Crystals of space group Cmmm: calculated Fermi velocities

This table gives the Fermi velocities for 6 crystals of space group Cmmm. The values come from calculations with r2SCAN, done in Quantum ESPRESSO. These calculations start from structures relaxed with PBE. The mean atomic mass is not a result of the calculations. It follows from the formula.

| crystal | mean atomic mass (u) | mean Fermi velocity (×10⁵ m/s) |
|---|---|---|
| Ti3Mn | 49.6 | 2.3 |
| TiMo | 71.9 | 4.5 |
| TaNbSi2 | 82.5 | 7.8 |
| HfSi | 103.3 | 5.1 |
| HfTaSi2 | 103.9 | 5.3 |
| TaMo | 138.4 | 6.6 |

The table shows a link between the two properties. A higher mean atomic mass mostly comes with a higher Fermi velocity. The tendency fails for HfTaSi2 and TaNbSi2. Of the two, HfTaSi2 has the higher mean atomic mass, with 103.9 u against 82.5 u. But the Fermi velocity of HfTaSi2 is lower: 5.3 ×10⁵ m/s against 7.8 ×10⁵ m/s.